Unnamed-code calculations with HSE06 gave the formation energy and maximum zone-centre phonon frequency without LO shift of the 7 crystals that contain tungsten set out in the table. The mean atomic mass given in the table is simply taken from the formula of each crystal.

| crystal | structure | formation energy (eV/atom) | mean atomic mass (u) | max. phonon at Γ, no LO shift (cm⁻¹) |
|---|---|---|---|---|
| NbWMo2 | P4/mmm | -0.11 | 117 | 279.8 |
| Pt2W | I4/mmm | -0.27 | 191 | 184.0 |
| BaW2Se6 | C2/m | -0.70 | 109 | 293.4 |
| BaW2S6 | C2/m | -0.90 | 77 | 435.8 |
| WO3 | P4/ncc | -2.12 | 58 | 1109.8 |
| BaW2O6 | C2/m | -2.37 | 67 | 787.9 |
| ScWO4 | Cmmm | -2.67 | 49 | 867.3 |

For formation energy, the extremes are NbWMo2 at -0.11 eV/atom and ScWO4 at -2.67 eV/atom, the former being the highest and the latter the lowest in the set. Taken across the table, the crystals with the higher mean atomic mass mostly show the higher formation energy too.

It does not hold for Pt2W against NbWMo2: mean atomic mass 191 u against 117 u, but formation energy -0.27 eV/atom against -0.11 eV/atom, so the formation energy of Pt2W is lower. The formation energy climbs steadily down the group in BaW2O6 -2.37 eV/atom, BaW2S6 -0.90 eV/atom, BaW2Se6 -0.70 eV/atom, the rest of the formula staying the same.